### Results for crystals that contain niobium: density and volume per atom

Calculations were carried out with VASP 6.6.1 at the PBE level for 13 crystals that contain niobium. The density and volume per atom obtained are listed below. The mean atomic mass was determined from the formula of each crystal, not from the calculations.

\begin{tabular}{lrrr}
\hline
crystal & mean atomic mass (u) & density (g/cm³) & volume per atom (Å³) \\
\hline
ZrNb2H4 (I4\_1/a) & 40.15 & 6.778 & 9.837 \\
NbAl3O7 (Cmmm) & 25.99 & 4.066 & 10.612 \\
TaNb6N7 (P-6m2) & 59.75 & 9.072 & 10.936 \\
HfNb3N4 (R-3m) & 64.15 & 9.680 & 11.005 \\
ZrHfTa2Nb2N6 (Cm) & 75.12 & 11.242 & 11.096 \\
Mg2ScNbO6 (P4/mmm) & 28.25 & 3.679 & 12.750 \\
LaLu2NbO7 (Cmcm) & 63.07 & 7.848 & 13.344 \\
Ba2TiNbO6 (P4/mmm) & 51.14 & 6.231 & 13.630 \\
Ta4Nb2CN2 (C2) & 105.52 & 12.825 & 13.661 \\
NbNiRuSi2 (I-4m2) & 61.77 & 7.308 & 14.036 \\
Ta3NbIr4 (I4/mmm) & 175.58 & 18.107 & 16.102 \\
NbAl5 (P6\_322) & 37.97 & 3.855 & 16.356 \\
K2NbAuO4 (P-6m2) & 54.01 & 5.028 & 17.837 \\
\hline
\end{tabular}

Of all entries, K2NbAuO4 has the largest volume per atom and ZrNb2H4 the smallest, with 17.837 Å³ and 9.837 Å³ respectively. Within this table, the volume per atom shows no recognisable trend with the mean atomic mass.